A comparison of density of states near the Fermi level and surface energy across films with (10-10) faces

Here we consider 16 films with (10-10) faces and report their density of states near the Fermi level and surface energy, which were calculated at the PBE level with GPAW 26.7.0.

```
crystal	crystal structure	film	DOS within 0.2 eV of the Fermi level (states/eV per atom)	surface energy (J/m²)
TaSiC2(10-10)	P6_3mc	11.1 Å	0.290	1.52
Mg2Zn(10-10)	P-62m	18.5 Å	0.342	0.66
TiNb2CN2(10-10)	P-3m1	10.7 Å	0.418	2.33
TaN(10-10)	P-62m	10.6 Å	0.446	3.31
Cu5W(10-10)	P6_322	3.9 Å	0.572	1.69
Zr2CO(10-10)	R-3m	3.8 Å	0.586	2.22
NbC(10-10)	P6_3/mmc	6.4 Å	0.605	2.00
CoNiTe4(10-10)	P-3m1	10.0 Å	0.702	0.54
BaCu(10-10)	P6_3/mmc	11.6 Å	0.784	0.56
Ni2Ge3(10-10)	P-3m1	3.5 Å	0.824	1.15
Na2LiSn(10-10)	P6_3/mmc	8.7 Å	1.005	0.55
TaW2(10-10)	CdI2 type	3.9 Å	1.208	3.27
Ru(10-10)	hcp	9.4 Å	1.312	2.96
ZrHf(10-10)	R-3m	6.4 Å	1.349	1.61
Ir(10-10)	hcp	14.3 Å	1.387	2.32
Ta2V3Si(10-10)	P6_3/mmc	4.3 Å	1.538	2.91
```

Among these crystals, Ta2V3Si(10-10) has the highest density of states near the Fermi level, at 1.538 states/eV per atom, while TaSiC2(10-10) has the lowest, at 0.290 states/eV per atom. The surface energy does not follow the density of states near the Fermi level in any recognizable way across these crystals. If we separate the 4 crystals that contain carbon from the rest, their mean density of states near the Fermi level is 0.475 states/eV per atom, against 0.956 states/eV per atom for the others.